Table of lattice parameter a and density for crystals of space group P6/mmm that contain silver

This table collects calculated lattice parameter a and density for 12 crystals of space group P6/mmm that contain silver, obtained with PBE in VASP. Values of mean atomic mass follow from each formula and are not outputs of the calculations. With PBE, volumes usually come out slightly too large and densities slightly too low.

| crystal | a (Å) | mean atomic mass (u) | density (g/cm³) |
|---|---|---|---|
| EuAg5 | 5.6710 | 115 | 8.8 |
| Ag2P | 4.7319 | 82 | 7.7 |
| BaAg5 | 5.9385 | 113 | 8.0 |
| Ag2Pb | 4.8749 | 141 | 10.4 |
| CoCu2Ag | 5.1917 | 73 | 7.5 |
| LiAgC12 | 4.2890 | 18 | 2.4 |
| Ag2Hg | 4.8435 | 139 | 11.7 |
| AgBi2 | 5.5594 | 175 | 10.1 |
| AgPb2 | 5.5029 | 174 | 10.3 |
| SrAg5 | 5.7531 | 104 | 7.8 |
| CaIn10Ag | 6.0319 | 108 | 6.1 |
| Ag2Bi | 4.9404 | 142 | 10.3 |

Where the mean atomic mass is higher, the density is usually higher too. Against this tendency, AgBi2 combines a higher mean atomic mass than Ag2Hg (175 u against 139 u) with a density that is lower (10.1 g/cm³ against 11.7 g/cm³). The atoms of AgBi2 take up more room than those of Ag2Hg, with 28.801 Å³ against 19.677 Å³ per atom. That is why it is less dense despite its heavier atoms, since density is mean atomic mass over volume per atom. The density ranges from 2.4 g/cm³ for LiAgC12 to 11.7 g/cm³ for Ag2Hg.